### Mean nearest-neighbour distance and density of crystals that contain beryllium

Using the unnamed code with PBEsol, we calculated the mean nearest-neighbour distance and density of 13 crystals that contain beryllium. The table summarises these values. We should keep in mind that the mean atomic mass comes from the formula alone, not from the calculations.

```
crystal               mean atomic mass (u)  mean nearest-neighbour distance (Å)  density (g/cm³)
Be2Si (antifluorite)                 15.37                                 2.28            2.105
Na2Be2O3 (P2_1/c)                    16.00                                 1.80            2.962
Be3P2 (Ia-3)                         17.80                                 2.17            2.274
Be3In (P-6m2)                        35.46                                 2.38            4.449
Zn2BeSe2S (P3m1)                     54.96                                 2.30            4.662
ZnBeSe2 (P-4m2)                      58.08                                 2.29            4.945
BeCdSi2As4 (I-4)                     59.66                                 2.34            4.693
BePbN2 (I-42d)                       61.06                                 1.89            8.614
BeCu2GeSe4 (I-4)                     65.58                                 2.29            5.478
BeSnAs2 (I-42d)                      69.39                                 2.35            5.264
BeCd2Te3 (Imm2)                     102.77                                 2.56            5.773
BeCd5Te4Se2 (P3m1)                  103.28                                 2.64            5.708
BeSnPb2Te4 (P2/m)                   131.57                                 2.93            7.547
```

Crystals with a higher mean atomic mass mostly have a higher density as well, although this is a tendency rather than a strict rule. An exception appears with BeCd5Te4Se2 and BePbN2. The density of BeCd5Te4Se2 is lower (5.708 g/cm³, against 8.614 g/cm³ for BePbN2), even though BeCd5Te4Se2 has the higher mean atomic mass (103.28 u, against 61.06 u).

Why is BeCd5Te4Se2 less dense than BePbN2 when its atoms are heavier? Density is the mean atomic mass over the volume per atom, and the volume per atom of BeCd5Te4Se2 is 30.049 Å³, against 11.770 Å³ for BePbN2. The larger volume fully accounts for the lower density. The highest density in the table belongs to BePbN2 (8.614 g/cm³). The lowest density belongs to Be2Si (2.105 g/cm³).